Below are elastic constant C12, longitudinal speed of sound and Fermi velocity for 8 crystals of the CsCl type. All numbers come from revPBE calculations run in SIESTA.

| crystal | C12 (GPa) | longitudinal speed of sound (km/s) | mean Fermi velocity (×10⁵ m/s) |
|---|---|---|---|
| FeMo | 186 | 5.77 | 4.16 |
| TaNb | 149 | 4.51 | 5.21 |
| AlRu | 142 | 6.59 | 5.34 |
| GaRu | 136 | 5.41 | 4.47 |
| MoSb | 101 | 5.18 | 4.56 |
| YZn | 53 | 4.47 | 3.05 |
| LaHg | 48 | 2.86 | 3.40 |
| LiHg | 28 | 2.80 | 12.20 |

The longitudinal speed of sound ranges from 2.80 km/s for LiHg to 6.59 km/s for AlRu. Broadly, where the elastic constant C12 is higher, the longitudinal speed of sound is higher too. Not every pair fits. TaNb has 149 GPa for the elastic constant C12 and GaRu has 136 GPa, but the longitudinal speed of sound of TaNb (4.51 km/s) is lower than that of GaRu (5.41 km/s).